### Crystals that contain zinc: calculated shear modulus, density and elastic constant C12

Using MACE with MACE-MPA-0+D3(BJ), I calculated the shear modulus, density and elastic constant C12 of 15 crystals that contain zinc, as listed below. The mean atomic mass was derived from the formula rather than from the runs.

```
crystal            mean atomic mass (u)  shear modulus (GPa)  density (g/cm³)  C12 (GPa)
ZnHg4Te5 (I-4m2)                 150.57                   14             7.37         22
MgZn3CdTe5 (R3m)                  97.09                   16             5.24         36
Zn3CdTe4 (P-43m)                 102.37                   17             5.63         43
ZnTeO4 (F-43m)                    42.83                    6             2.56         51
Zn5CdSe2S4 (P3m1)                 60.46                   25             4.68         57
ZnAl4As4Se (R3m)                  55.20                   34             4.03         62
Zn4Si3GeAs8 (P-4)                 63.61                   30             4.85         65
Zn3H4O5 (P-3m1)                   23.35                   28             4.52         83
MgZn3CdO5 (R3m)                   41.28                   35             5.32         90
Mg2ZnCdO4 (R3m)                   36.30                   77             5.77        106
MgZn4O5 (R3m)                     36.58                   41             5.02        107
MgZnIn4O8 (F-43m)                 48.35                   55             6.22        110
HfZn2SnO6 (R3)                    52.40                   79             7.48        112
ZrZnO3 (R3c)                      40.92                   63             5.67        139
MgZnGe2O6 (R3)                    33.09                   79             5.50        141
```

Crystals with a higher elastic constant C12 mostly had a higher shear modulus as well. ZnTeO4 and MgZn3CdTe5 did not fit this. The elastic constant C12 of ZnTeO4 was higher (51 GPa against 36 GPa), but its shear modulus was lower, 6 GPa against 16 GPa. The 4 crystals that contain tellurium had a mean elastic constant C12 of 38 GPa, against 97 GPa for the rest.